Calculations with revPBE+D3(BJ) in SIESTA gave the effective electron masses shown here. The set covers 8 crystals of three elements. The mean atomic mass is not a calculated result. It follows from the formula.

| crystal | structure | mean atomic mass (u) | electron mass (mₑ) |
|---|---|---|---|
| ZnAu2O4 | I4_1/amd | 74.76 | 1.11 |
| K2Na3F5 | R-3m | 24.22 | 0.56 |
| Rb2ICl | P4/mmm | 83.32 | 0.34 |
| GaInP2 | R3m | 61.62 | 0.10 |
| Na3Ag2F5 | R-3m | 37.97 | 0.70 |
| MgSnO2 | P2_1/m | 43.75 | 0.62 |
| H4NF | P6_3mc | 6.17 | 0.60 |
| Mg2ZnO3 | P-3m1 | 27.00 | 0.31 |

Top of the range in effective electron mass: ZnAu2O4, 1.11 mₑ. Bottom: GaInP2, 0.10 mₑ. The effective electron mass and the mean atomic mass show no clear relation in this table.